**A table of band gap, volume per atom, elastic constant C33 and lattice parameter c for crystals of space group I-42d**

This table gives calculated values of band gap, volume per atom, elastic constant C33 and lattice parameter c for 10 crystals of space group I-42d. The calculations were done with WC in SIESTA 5.4.2.

| crystal | band gap (eV) | volume per atom (Å³) | C33 (GPa) | c (Å) |
|---|---|---|---|---|
| CdSnSb2 | 0.00 | 34.9 | 57.7 | 13.00 |
| ZnSnSb2 | 0.00 | 31.9 | 70.1 | 12.76 |
| GaAgTe2 | 0.24 | 30.2 | 61.3 | 12.19 |
| AlAgTe2 | 1.20 | 30.1 | 61.8 | 12.11 |
| MgSnAs2 | 0.41 | 28.1 | 67.2 | 12.01 |
| GaCuTe2 | 0.30 | 27.6 | 78.7 | 12.08 |
| MgGeAs2 | 0.52 | 25.3 | 65.0 | 11.18 |
| InAgS2 | 0.34 | 24.2 | 75.6 | 11.40 |
| MgSiAs2 | 1.24 | 23.8 | 67.3 | 10.68 |
| GaCuSe2 | 0.15 | 22.2 | 88.3 | 11.21 |

There is a tendency here: the larger the volume per atom, the lower the elastic constant C33. It does not hold for every pair. Compared with MgGeAs2, ZnSnSb2 has the larger volume per atom (31.9 Å³ against 25.3 Å³), yet its elastic constant C33 of 70.1 GPa is higher than the 65.0 GPa of MgGeAs2. The elastic constant C33 ranges from 57.7 GPa for CdSnSb2 up to 88.3 GPa for GaCuSe2.